### Net spin moments per atom for a set of crystals of space group C2/m that contain oxygen

VASP 6.6.1 was used to compute the net spin moments per atom of 7 crystals of space group C2/m that contain oxygen with r2SCAN+rVV10. The table collects the results. These calculations start from structures that were already relaxed with PBEsol. The mean atomic mass is bookkeeping. It follows from the formula of each crystal.

```
crystal,net moment per atom (μB),mean atomic mass (u)
Sr2RuBiO6,0.30,58
ZrV3O8,0.25,31
BaMoP2O8,0.17,35
Sr2NbRuO6,0.10,47
Sr2TaRuO6,0.10,55
ZrHf2VO8,0.08,52
FeCuO2,0.00,38
```

The mean atomic mass and the net spin moment per atom vary here without a clear connection. The net spin moment per atom ranges from 0.00 μB for FeCuO2 up to 0.30 μB for Sr2RuBiO6.